Calculated longitudinal speed of sound and Debye temperature for crystals of space group Pm-3m

This table holds longitudinal speed of sound and Debye temperature of 9 crystals of space group Pm-3m, each computed with PET-OMAD-S using UPET.

| crystal | longitudinal speed of sound (km/s) | elastic Debye temperature (K) |
|---|---|---|
| Ti3NbC4 | 9.0 | 808.4 |
| LuTi3N4 | 7.7 | 696.6 |
| Na8S3O | 5.2 | 356.2 |
| Y4As3P | 5.3 | 349.0 |
| Li4IBr3 | 3.7 | 253.3 |
| HgPb3F8 | 3.5 | 190.3 |
| La4Se3S | 3.9 | 186.2 |
| Pb4Se3S | 3.1 | 182.2 |
| K3NaI4 | 2.5 | 131.3 |

As a rule, though not without exceptions, a crystal with a higher longitudinal speed of sound also has a higher Debye temperature. Y4As3P and Na8S3O run against this: Y4As3P has the higher longitudinal speed of sound (5.3 km/s against 5.2 km/s), yet its Debye temperature is lower, 349.0 K against 356.2 K. Of all entries, Ti3NbC4 has the highest Debye temperature at 808.4 K, while K3NaI4 has the lowest at 131.3 K.